**Computed ionisation energy, band gap, surface energy and mean nearest-neighbour distance across films that contain aluminium**

Each row below is one of 16 films that contain aluminium, with its ionisation energy, band gap, surface energy and mean nearest-neighbour distance as calculated by VASP 6.6.1 using r2SCAN.

```
crystal             crystal structure    film  ionisation energy (eV)  band gap (eV)  surface energy (J/m²)  mean nearest-neighbour distance (Å)
AlIn2Sb3(010)                    Imm2  20.3 Å                   4.791           0.95                    0.5                               2.7329
Al5SbAs3P(010)                     Cm   4.1 Å                   5.889           2.27                    0.7                               2.3742
YAlO3(11-20)                     R-3c  10.5 Å                   6.801           4.74                    1.5                               1.9318
Al2O3(100)                       C2/m  17.2 Å                   7.110           5.23                    0.8                               1.7834
AlBPN(11-20)                     P3m1  11.1 Å                   5.104           1.86                    1.4                               1.7251
AlGa2Sb3(100)                    Imm2   8.7 Å                   4.864           0.92                    0.6                               2.6488
AlB3P2N2(010)                      Cm   7.6 Å                   4.971           1.05                    0.6                               1.6727
Al5As3P2(100)                   I-4m2   4.0 Å                   5.993           2.41                    0.7                               2.3312
InAlN2(11-20)                    P3m1   5.0 Å                   5.273           0.92                    1.7                               1.9288
AlN(10-10)                   wurtzite  16.2 Å                   5.813           3.26                    2.4                               1.8518
AlGa4As5(11-20)                   R3m   8.1 Å                   5.300           1.33                    0.7                               2.4332
Al3Ga3Sb2As3P(010)                 Cm  18.4 Å                   5.146           1.02                    0.7                               2.4489
AlP(110)                  zinc blende   5.8 Å                   5.760           0.69                    1.1                               2.3332
AlInSbP(11-20)                    R3m  10.8 Å                   5.231           1.10                    0.6                               2.4696
AlGaSbAs(11-20)                   R3m   6.3 Å                   5.174           0.36                    0.7                               2.4947
Al3Ga2Sb5(100)                   Imm2   6.5 Å                   5.013           0.27                    0.7                               2.6585
```

On the whole, ionisation energy and band gap rise together here: a higher ionisation energy usually comes with a larger band gap. One exception is AlP(110). Its ionisation energy is higher than that of AlBPN(11-20) (5.760 eV against 5.104 eV), yet its band gap is smaller (0.69 eV against 1.86 eV). Although AlN(10-10) and AlP(110) match closely in ionisation energy, at 5.813 eV and 5.760 eV, they differ clearly in band gap, at 3.26 eV and 0.69 eV.